Listed here are the density of states near the Fermi level and Fermi velocity of 8 crystals of the NiAs type, as obtained from LDA calculations run in FLEUR. Before these calculations, all structures were relaxed with r2SCAN. One column, the mean atomic mass, comes from the formula rather than from the calculations.

```
crystal  DOS within 0.2 eV of the Fermi level (states/eV per atom)  mean Fermi velocity (×10⁵ m/s)  mean atomic mass (u)
CoBi                                                         0.887                             4.1                 134.0
CoSb                                                         0.657                             5.0                  90.3
NiAs                                                         0.560                             5.9                  66.8
PtSb                                                         0.482                             7.4                 158.4
PtSn                                                         0.383                             9.3                 156.9
BAs                                                          0.323                            11.1                  42.9
NbN                                                          0.204                             4.4                  53.5
TaN                                                          0.171                             4.1                  97.5
```

Sorting the crystals by Fermi velocity does not bring the mean atomic mass into any recognisable order.